Calculated density of states near the Fermi level and volume per atom of crystals of three elements

The table lists the density of states near the Fermi level and volume per atom of 12 crystals of three elements, which I calculated with PBEsol in Quantum ESPRESSO. I list the mean atomic mass for reference. It comes from the formula, not from the calculations.

```
crystal	mean atomic mass (u)	DOS within 0.2 eV of the Fermi level (states/eV per atom)	volume per atom (Å³)
BaZn2P2 (I4/mmm)	66.0	0.05	20.384
NbVN2 (Imm2)	43.0	0.15	9.569
Sr2WO4 (I4/mmm)	60.4	0.33	13.810
Rh4AsP (R-3m)	86.3	0.33	14.493
BaNbS3 (P6_3/mmc)	65.3	0.33	22.452
TaNbO4 (Cmmm)	56.3	0.48	11.667
Hf3MoN4 (P-6m2)	85.9	0.51	10.963
Zr2CuSb3 (P-4m2)	101.9	0.58	21.383
InAuPd6 (P4/mmm)	118.8	0.93	15.358
Ta2V3C5 (P-6m2)	57.5	0.96	9.989
Mn2NiSi (F-43m)	49.2	1.10	10.892
MnFe2Co2 (Fmm2)	56.9	1.25	10.851
```

- The volume per atom ranges from 9.569 Å³ for NbVN2 to 22.452 Å³ for BaNbS3.
- Broadly, the mean atomic mass rises with the volume per atom across the table, though not in every case.
- Compared with Rh4AsP, BaNbS3 has a larger volume per atom (22.452 Å³ against 14.493 Å³) and still a mean atomic mass that is lower (65.3 u against 86.3 u).
- With a volume per atom of 10.963 Å³ for Hf3MoN4 and 10.892 Å³ for Mn2NiSi, the two are close, yet the mean atomic mass differs clearly: 85.9 u against 49.2 u.